## The surface energy, work function and density of states near the Fermi level of films that contain hydrogen

For 9 films that contain hydrogen, the surface energy, work function and density of states near the Fermi level were calculated with PBEsol, using GPAW. The results are collected in the table that follows.

```
crystal,crystal structure,film,surface energy (J/m²),work function (eV),DOS within 0.2 eV of the Fermi level (states/eV per atom)
TaVH(010),Cm,8.1 Å,2.866,3.790,0.86
ZrCoH3(010),Cmcm,20.6 Å,2.575,4.832,0.47
Hf2HC(10-10),R-3m,4.7 Å,2.435,3.983,0.64
HfH2(100),I4/mmm,8.7 Å,2.163,3.207,0.37
LuH2(110),fluorite,8.8 Å,1.425,1.994,0.23
CaNiGeH(100),P4/nmm,3.9 Å,1.076,3.884,0.53
Li4RhH4(001),I4/m,6.1 Å,0.718,3.199,0.18
BaInCuH6(110),F-43m,8.1 Å,0.706,3.809,0.19
NaMnH4(010),Cmmm,6.8 Å,0.121,4.602,0.21
```

Broadly speaking, surface energy and density of states near the Fermi level increase together in this table. The trend fails for HfH2(100) against CaNiGeH(100): HfH2(100) leads in surface energy (2.163 J/m² against 1.076 J/m²), but its density of states near the Fermi level is lower (0.37 states/eV per atom against 0.53 states/eV per atom).